**Computed values for crystals of space group P3m1: density and mean nearest-neighbour distance**

The following data cover 9 crystals of space group P3m1. Their density and mean nearest-neighbour distance were calculated with rVV10, using the unnamed code. The mean atomic mass requires no calculation, being determined by the formula.

\begin{tabular}{lrrr}
\hline
crystal & mean atomic mass (u) & density (g/cm³) & mean nearest-neighbour distance (Å) \\
\hline
HfSnSe2S2 & 87 & 5.787 & 2.65 \\
TiWTe2S2 & 92 & 6.627 & 2.57 \\
ZrHf2Se5S & 97 & 6.370 & 2.68 \\
ZrWTe2S2 & 99 & 6.709 & 2.64 \\
In8WSe6S & 101 & 5.679 & 2.68 \\
ZnPbSe2 & 108 & 5.825 & 2.61 \\
HfWTe2S2 & 114 & 7.809 & 2.63 \\
WMo3Te6Se2 & 116 & 7.654 & 2.71 \\
TaWTeSe3 & 122 & 8.641 & 2.64 \\
\hline
\end{tabular}

Where the mean atomic mass is higher, the density is generally higher too. The tendency does not hold for In8WSe6S and TiWTe2S2. Here the crystal with the higher mean atomic mass, In8WSe6S (101 u against 92 u), has the lower density (5.679 g/cm³ against 6.627 g/cm³). In8WSe6S is less dense than TiWTe2S2 even though its atoms weigh more on average. Each atom occupies more space (29.4 Å³ compared with 23.0 Å³), and as density is the mean atomic mass over the volume per atom, this is what decides it. Another exception is found for ZnPbSe2 and ZrWTe2S2. Of the two, ZnPbSe2 has the higher mean atomic mass, at 108 u against 99 u, but its density (5.825 g/cm³) is lower than that of ZrWTe2S2 (6.709 g/cm³). With a volume per atom of 30.7 Å³ against 24.5 Å³ for ZrWTe2S2, ZnPbSe2 ends up the less dense of the pair despite its heavier atoms. Because density is mean atomic mass divided by volume per atom, the extra room accounts for this entirely. Going down the group, the density increases steadily: TiWTe2S2 6.627 g/cm³, ZrWTe2S2 6.709 g/cm³, HfWTe2S2 7.809 g/cm³. The 5 crystals that contain tellurium have a mean density of 7.488 g/cm³, against 5.915 g/cm³ for the rest.